The table below lists the volume per atom and elastic constant C12 of 6 crystals of space group P-4m2 that contain copper, all calculated with SevenNet-0 in SevenNet 0.13.0.

| crystal | volume per atom (Å³) | C12 (GPa) |
|---|---|---|
| Fe2Co3Cu3 | 11.4 | 161.3 |
| ZnCuO2 | 12.1 | 98.6 |
| Cu2PF | 13.3 | 50.5 |
| Mn2NiCuBiSb | 19.0 | 72.3 |
| GaIn2Cu3Se6 | 24.5 | 31.9 |
| CuSbTe2 | 33.1 | 31.6 |

Fe2Co3Cu3 tops the list for elastic constant C12 with 161.3 GPa, while CuSbTe2 comes last with 31.6 GPa. Where the volume per atom is larger, the elastic constant C12 is mostly lower. Not every pair fits. With a volume per atom of 19.0 Å³, Mn2NiCuBiSb is ahead of Cu2PF at 13.3 Å³, but its elastic constant C12 of 72.3 GPa is higher than the 50.5 GPa of Cu2PF.